### Calculated density and volume per atom of crystals that contain oxygen

Listed below are 11 crystals that contain oxygen with their density and volume per atom, as obtained from PET-OMat-S calculations in UPET 0.3.1. No calculation is required for the mean atomic mass, which is fixed by the formula.

<table>
<tr><th>crystal</th><th>density (g/cm³)</th><th>volume per atom (Å³)</th><th>mean atomic mass (u)</th></tr>
<tr><td>CaMgC2O6 (R-3)</td><td>2.8</td><td>11.06</td><td>18.44</td></tr>
<tr><td>TiVO4 (P2_1/c)</td><td>4.3</td><td>10.50</td><td>27.13</td></tr>
<tr><td>TiMnO3 (R-3)</td><td>4.4</td><td>11.28</td><td>30.16</td></tr>
<tr><td>Ca2TiMoO6 (P4/mmm)</td><td>4.3</td><td>12.37</td><td>32.00</td></tr>
<tr><td>MgZn2O3 (Cm)</td><td>4.6</td><td>12.34</td><td>33.84</td></tr>
<tr><td>NiAgO2 (R-3m)</td><td>6.9</td><td>11.98</td><td>49.64</td></tr>
<tr><td>Ba2Ca2Cu3HgO8 (P4/mmm)</td><td>5.9</td><td>15.41</td><td>54.63</td></tr>
<tr><td>KW3O9 (P6mm)</td><td>6.4</td><td>14.60</td><td>56.51</td></tr>
<tr><td>TaRuO4 (Pmmm)</td><td>8.4</td><td>11.44</td><td>57.67</td></tr>
<tr><td>RbScHf2O6 (Amm2)</td><td>6.8</td><td>14.17</td><td>58.34</td></tr>
<tr><td>LaBiSe2O (P4/nmm)</td><td>6.7</td><td>25.75</td><td>104.37</td></tr>
</table>

At the upper end of the range of density lies TaRuO4 with 8.4 g/cm³. At the lower end lies CaMgC2O6 with 2.8 g/cm³. In general, a higher density goes with a higher mean atomic mass in this table, although the relation does not hold for every pair. Against this tendency, the mean atomic mass of NiAgO2 (49.64 u) is lower than that of KW3O9 (56.51 u), even though the density of NiAgO2 (6.9 g/cm³) is higher than that of KW3O9 (6.4 g/cm³). The volume per atom is 14.60 Å³ for KW3O9 and 11.98 Å³ for NiAgO2. This difference is large enough to make KW3O9 the less dense crystal despite its heavier atoms.